### Table of c-axis product of resistivity and mean free path, mean nearest-neighbour distance, Fermi velocity and Drude plasma energy for crystals that contain copper

The table lists the c-axis product of resistivity and mean free path, mean nearest-neighbour distance, Fermi velocity and Drude plasma energy of 8 crystals that contain copper. All values were calculated with PBE in VASP 6.6.1.

| crystal | structure | c-axis product of resistivity and mean free path (×10⁻¹⁶ Ω m²) | mean nearest-neighbour distance (Å) | mean Fermi velocity (×10⁵ m/s) | Drude plasma energy (eV) |
|---|---|---|---|---|---|
| AlCu | P4/nmm | 8.0 | 2.56 | 8.925 | 8.616 |
| AlCo2Cu | P3m1 | 10.6 | 2.49 | 2.693 | 5.055 |
| CuPt | I4_1/amd | 11.0 | 2.70 | 2.832 | 4.273 |
| NiCu2Pt | P3m1 | 11.2 | 2.56 | 3.202 | 5.622 |
| CoCu | P3m1 | 12.1 | 2.47 | 4.517 | 6.344 |
| InCu2Sb | P-6m2 | 14.5 | 2.63 | 9.726 | 6.884 |
| TaCo2Cu | P4/mmm | 24.9 | 2.54 | 1.971 | 2.882 |
| Ti2AlCu | P3m1 | 53.0 | 2.69 | 2.585 | 2.743 |

Where the Drude plasma energy was higher, the Fermi velocity was mostly higher too. AlCu and InCu2Sb did not fit this. The Drude plasma energy of AlCu was higher (8.616 eV against 6.884 eV), but its Fermi velocity, 8.925 ×10⁵ m/s, was lower than the 9.726 ×10⁵ m/s of InCu2Sb. The highest Fermi velocity in the table belonged to InCu2Sb (9.726 ×10⁵ m/s), the lowest to TaCo2Cu (1.971 ×10⁵ m/s).